The substitution energy and change in volume per atom shown here for 13 gallium-doped crystals that contain nitrogen are calculated values. VASP 6.6.1 was used, with r2SCAN as the method.

| crystal | crystal structure | defect | substitution energy (eV) | change in volume (%) |
|---|---|---|---|---|
| InN | wurtzite | Ga-doped, cell of 36 atoms | -0.8 | -1.67 |
| AlIn3PN3 | P3m1 | Ga-doped, cell of 32 atoms | -0.7 | -1.99 |
| Sc3InN4 | C2/m | Ga-doped, cell of 32 atoms | -0.3 | -1.60 |
| YScInN3 | P3m1 | Ga-doped, cell of 24 atoms | 0.1 | -1.97 |
| Zr3Ge3N8 | C2 | Ga-doped, cell of 28 atoms | 0.5 | 0.80 |
| Ge2SiN4 | spinel | Ga-doped, cell of 28 atoms | 0.9 | 0.51 |
| SiGeSnN4 | Imma | Ga-doped, cell of 28 atoms | 1.0 | 0.57 |
| Si3Ge3N8 | P3 | Ga-doped, cell of 28 atoms | 1.2 | 0.95 |
| Al6C3N2 | R-3m | Ga-doped, cell of 44 atoms | 1.3 | 0.25 |
| AlN | wurtzite | Ga-doped, cell of 48 atoms | 2.1 | 0.42 |
| Mg3MoN4 | Pmn2_1 | Ga-doped, cell of 32 atoms | 2.6 | -0.30 |
| Si2SnN4 | Pm | Ga-doped, cell of 28 atoms | 4.0 | 1.78 |
| BN | zinc blende | Ga-doped, cell of 54 atoms | 4.9 | 3.17 |

Among the listed crystals, the substitution energy is highest for Ga-doped BN, at 4.9 eV, and lowest for Ga-doped InN, at -0.8 eV. In general, the change in volume per atom is larger where the substitution energy is higher.

An exception is found for Ga-doped Mg3MoN4 and Ga-doped Zr3Ge3N8: the substitution energy of Ga-doped Mg3MoN4 is higher (2.6 eV against 0.5 eV), yet its change in volume per atom is smaller (-0.30 % against 0.80 %). A mean substitution energy of -0.4 eV is found for the 4 crystals that contain indium, compared with 2.1 eV for the rest. Defect energies are for neutral defects, with atoms exchanged with the pure elements.